This table holds 10 crystals that contain germanium. Each row gives the mean nearest-neighbour distance and density of states near the Fermi level, calculated with PBEsol in VASP. Not every crystal here is known to be makeable. These calculations do not settle that, and some crystals exist only on paper.

| crystal | structure | mean nearest-neighbour distance (Å) | DOS within 0.2 eV of the Fermi level (states/eV per atom) |
|---|---|---|---|
| VCo2Ge | Heusler | 2.4641 | 1.2 |
| BeGeAs2 | P3m1 | 2.2992 | 0.1 |
| Co3Pt2Si3Ge2 | P3m1 | 2.3530 | 0.9 |
| BaGe2 | CdI2 type | 2.8187 | 0.2 |
| SiGeSn2 | Pmm2 | 2.5493 | 0.1 |
| Zn3Ni3Ge2 | Pm | 2.4996 | 0.4 |
| Zr3CoPd2Ge3 | Amm2 | 2.5470 | 0.7 |
| Pt4SiGe3 | Pm | 2.4648 | 0.2 |
| Si4Ge4PbC | R3m | 2.2948 | 0.2 |
| TaGe2 | I4/mmm | 2.7502 | 0.3 |

BaGe2 has the largest mean nearest-neighbour distance in the table, at 2.8187 Å. Si4Ge4PbC has the smallest, at 2.2948 Å. We find no clear link between the density of states near the Fermi level and the mean nearest-neighbour distance in these crystals.